The elastic constant C44 and mean nearest-neighbour distance shown for these 8 crystals that contain mercury come from LDA calculations run in CP2K.

| crystal | C44 (GPa) | mean nearest-neighbour distance (Å) |
|---|---|---|
| Cd4HgTe5 (R3m) | 13 | 2.7944 |
| HgS (zinc blende) | 24 | 2.5252 |
| Hg3NF3 (Pm-3m) | 11 | 2.3697 |
| Mg2HgSeS2 (P3m1) | 14 | 2.4833 |
| ZnHgSeS (R3m) | 20 | 2.3831 |
| ZnHgTeSe (R3m) | 17 | 2.5193 |
| Cd2HgTe3 (P3m1) | 13 | 2.7944 |
| Hg5TeSe4 (I-4m2) | 21 | 2.6564 |

At 24 GPa, the elastic constant C44 of HgS is the highest in the table. That of Hg3NF3, at 11 GPa, is the lowest. In this table, the elastic constant C44 and the mean nearest-neighbour distance show no clear relation. The 3 crystals that contain sulfur have a mean elastic constant C44 of 19 GPa. The others average 15 GPa.